## Computed density of states at the Fermi level and density of elemental crystals

Calculations with SCAN in VASP supply the density of states at the Fermi level and density of 10 elemental crystals, and the table collects the results.

```
crystal  structure  DOS at the Fermi level (states/eV per atom)  density (g/cm³)
W              bcc                                        0.408             19.5
Au             bcc                                        0.273             19.1
Bi             fcc                                        0.705             11.2
Mo             bcc                                        0.534             10.2
Fe             bcc                                        0.889              8.1
Sn             fcc                                        0.512              7.1
Al             fcc                                        0.404              2.8
Al             hcp                                        0.407              2.7
Al             bcc                                        0.409              2.7
Al          P6/mmm                                        0.435              2.7
```

A close similarity in density of states at the Fermi level does not guarantee one in density. W (0.408 states/eV per atom) and Al (fcc) (0.404 states/eV per atom) are a case in point, with a density of 19.5 g/cm³ and 2.8 g/cm³. Knowing the density of states at the Fermi level of a crystal in this table tells us little about its density, since the two are not related in any evident way.